For each of 13 crystals of space group P-3m1 that contain nitrogen, the following table gives the electron mean free path at 300 K, lattice parameter a, elastic constant C13 and elastic constant C12 as calculated with PBEsol in the unnamed plane-wave code.

| crystal | electron mean free path at 300 K (nm) | a (Å) | C13 (GPa) | C12 (GPa) |
|---|---|---|---|---|
| Zr4Al2CN | 7.1 | 3.26 | 91 | 64.91 |
| Zr3C2N | 14.0 | 3.28 | 131 | 123.00 |
| Hf3C2N | 16.4 | 3.24 | 132 | 123.56 |
| HfTi2C2N | 9.4 | 3.09 | 139 | 133.28 |
| Zr2HfCN2 | 7.1 | 3.24 | 158 | 133.07 |
| TiNbN2 | 4.0 | 2.94 | 160 | 193.71 |
| ZrHf2CN2 | 7.1 | 3.22 | 166 | 136.10 |
| Ti2TaC2N | 5.8 | 3.06 | 171 | 152.46 |
| Zr2TaC2N | 6.6 | 3.22 | 178 | 138.83 |
| Zr2TiN3 | 5.0 | 3.15 | 188 | 144.75 |
| Nb4Si2CN | 5.4 | 3.19 | 191 | 156.89 |
| VMo3N4 | 4.1 | 2.81 | 217 | 208.82 |
| WMo3N4 | 5.5 | 2.83 | 230 | 234.23 |

In most cases, a higher elastic constant C12 goes together with a shorter electron mean free path at 300 K. An exception is Hf3C2N: its elastic constant C12 (123.56 GPa) is higher than that of Zr4Al2CN (64.91 GPa), yet its electron mean free path at 300 K, 16.4 nm, is longer than that of Zr4Al2CN (7.1 nm). The shortest electron mean free path at 300 K is found for TiNbN2 (4.0 nm), the longest electron mean free path at 300 K for Hf3C2N (16.4 nm).